# Table of minimum direct gap, effective hole mass and effective electron mass for crystals of two elements

This entry gives the calculated minimum direct gap, effective hole mass and effective electron mass for 11 crystals of two elements, obtained with LDA in CP2K. The geometries rest on a prior relaxation with PBE, a different method from the one used for the values. Unlike the other columns, the mean atomic mass follows directly from the formula, not from the calculations.

```
crystal       minimum direct gap (eV)  mean atomic mass (u)  hole mass (mₑ)  electron mass (mₑ)
MgO (P6_3mc)                     3.10                    20             0.9                 0.3
Al2O3 (Ia-3)                     5.18                    20             2.9                 0.4
TiO2 (Pbca)                      2.21                    27             1.5                 1.7
ZnO (P6_3mc)                     0.55                    41             0.3                 0.1
ZrO2 (Pbcn)                      4.10                    41             2.4                 1.4
Ga2S3 (Cc)                       1.43                    47             0.5                 0.2
ZnS (P6_3mc)                     1.73                    49             0.3                 0.1
ZnS (R3m)                        1.75                    49             0.4                 0.1
La2O3 (Ia-3)                     3.53                    65             1.7                 0.6
CdS (P6_3mc)                     0.73                    72             0.2                 0.1
Ga2Se3 (Cc)                      0.76                    75             0.3                 0.1
```

As a rule, the effective hole mass is larger where the effective electron mass is larger, with some exceptions. Against the trend, the effective hole mass of TiO2 is smaller than that of Al2O3, 1.5 mₑ against 2.9 mₑ, although its effective electron mass is larger, 1.7 mₑ against 0.4 mₑ.